Crystals that contain oxygen: band gaps

We report calculated band gaps for 10 crystals that contain oxygen. Calculations used LDA in GPAW 26.7.0. Input structures were relaxed with r2SCAN in a separate step. Mean atomic masses are derived from the formulae and do not result from the calculations.

| crystal | structure | mean atomic mass (u) | band gap (eV) |
|---|---|---|---|
| Ca2ZrTiO6 | P4/mmm | 32 | 2.337 |
| LuScTaNbO8 | P2 | 52 | 3.701 |
| InBO3 | R-3c | 35 | 2.798 |
| HfSiSn2O8 | Cmmm | 48 | 2.204 |
| HfSiGe2O8 | Pm | 40 | 1.770 |
| Sr3HfSn2O9 | P4/mmm | 55 | 1.900 |
| LaAgO2 | R-3m | 70 | 2.872 |
| MgHf2O5 | Cmcm | 58 | 4.778 |
| YAl3O6 | C2/m | 27 | 4.506 |
| IrRuMo2O8 | P2/m | 51 | 0.000 |

The band gap of MgHf2O5, 4.778 eV, is the maximum of the set. The minimum, 0.000 eV, belongs to IrRuMo2O8. No clear relation between mean atomic mass and band gap is apparent in this set. Despite similar mean atomic mass (52 u for LuScTaNbO8, 51 u for IrRuMo2O8), the band gap differs markedly: 3.701 eV against 0.000 eV.